Crystals of three elements and their volume per atom and formation energy

We used the unnamed code with r2SCAN+rVV10+SOC to calculate the volume per atom and formation energy of 11 crystals of three elements. The table shows the values. The mean atomic mass follows directly from the formula and was not calculated.

```json
[
  {"crystal": "Ti6BC3 (Amm2)", "volume per atom (Å³)": 10.832, "formation energy (eV/atom)": -0.627, "mean atomic mass (u)": 33},
  {"crystal": "TaNbC2 (P-6)", "volume per atom (Å³)": 12.134, "formation energy (eV/atom)": -0.188, "mean atomic mass (u)": 74},
  {"crystal": "NbSiC2 (P6_3mc)", "volume per atom (Å³)": 12.250, "formation energy (eV/atom)": 0.036, "mean atomic mass (u)": 36},
  {"crystal": "TaNbP2 (P-6)", "volume per atom (Å³)": 17.930, "formation energy (eV/atom)": -0.501, "mean atomic mass (u)": 84},
  {"crystal": "Zr5CuSn3 (P6_3/mcm)", "volume per atom (Å³)": 20.912, "formation energy (eV/atom)": -0.639, "mean atomic mass (u)": 97},
  {"crystal": "Zn3Te2Se (I-4m2)", "volume per atom (Å³)": 26.161, "formation energy (eV/atom)": -0.602, "mean atomic mass (u)": 88},
  {"crystal": "GaCuTe2 (I-42d)", "volume per atom (Å³)": 26.932, "formation energy (eV/atom)": -0.311, "mean atomic mass (u)": 97},
  {"crystal": "ZnSnS2 (P-6m2)", "volume per atom (Å³)": 27.414, "formation energy (eV/atom)": -0.568, "mean atomic mass (u)": 62},
  {"crystal": "La2GaIn (P4/mmm)", "volume per atom (Å³)": 28.414, "formation energy (eV/atom)": -0.637, "mean atomic mass (u)": 116},
  {"crystal": "Cd2TeSe (P-4m2)", "volume per atom (Å³)": 31.388, "formation energy (eV/atom)": -0.598, "mean atomic mass (u)": 108},
  {"crystal": "Cd2TeSe (P3m1)", "volume per atom (Å³)": 31.422, "formation energy (eV/atom)": -0.592, "mean atomic mass (u)": 108}
]
```

Crystals with a higher mean atomic mass mostly have a larger volume per atom as well. Zr5CuSn3 and ZnSnS2 go against this tendency. The mean atomic mass of Zr5CuSn3 is higher (97 u against 62 u), yet its volume per atom is smaller (20.912 Å³ against 27.414 Å³).

The volume per atom ranges from 10.832 Å³ for Ti6BC3 to 31.422 Å³ for Cd2TeSe (P3m1). Averaged over the 3 crystals that contain carbon, the volume per atom is 11.739 Å³. The other crystals average 26.322 Å³.